Using GPAW 26.7.0 with PBEsol+D3(BJ), the ionisation energy and electron affinity were calculated for 15 films with (010) faces, and the results are collected below. All calculations start from geometries previously relaxed with PBEsol.

| crystal | crystal structure | film | ionisation energy (eV) | electron affinity (eV) |
|---|---|---|---|---|
| Ca2ClF3(010) | – | 7 Å, Cl at the surface | 8.025 | 2.0 |
| CaF2(010) | Pnma | 8.9 Å | 7.702 | 1.1 |
| Ca2BrF3(010) | – | 7 Å, Br at the surface | 7.500 | 2.4 |
| Li5BrCl4(010) | Immm | 7.7 Å | 5.978 | 0.9 |
| Zn3HgS4(010) | Cm | 9.6 Å | 5.967 | 4.2 |
| CsPbBr3(010) | Pnma | 9.1 Å | 5.902 | 2.8 |
| ZnCd2SeS2(010) | Imm2 | 12.1 Å | 5.776 | 4.3 |
| Ca2HF3(010) | – | 7 Å, H at the surface | 5.705 | 1.0 |
| Al2GaAsP2(010) | Imm2 | 5.9 Å | 5.269 | 5.1 |
| AlGa2SbAs2(010) | Imm2 | 10.3 Å | 4.780 | 4.3 |
| In3SbAsP(010) | Imm2 | 8.7 Å | 4.633 | 3.9 |
| Ga3SbAs2(010) | Imm2 | 18.5 Å | 4.496 | 3.9 |
| CaH2(010) | Pnma | 7.1 Å | 4.349 | 1.4 |
| NaLiH4N2(010) | Fdd2 | 6.3 Å | 3.885 | 1.6 |
| CaMgSi(010) | Pnma | 11.0 Å | 3.469 | 3.3 |

The electron affinity and the ionisation energy of these crystals do not appear to be related in any systematic way. In terms of electron affinity, Al2GaAsP2(010) (5.1 eV) and Li5BrCl4(010) (0.9 eV) mark the two ends of the range.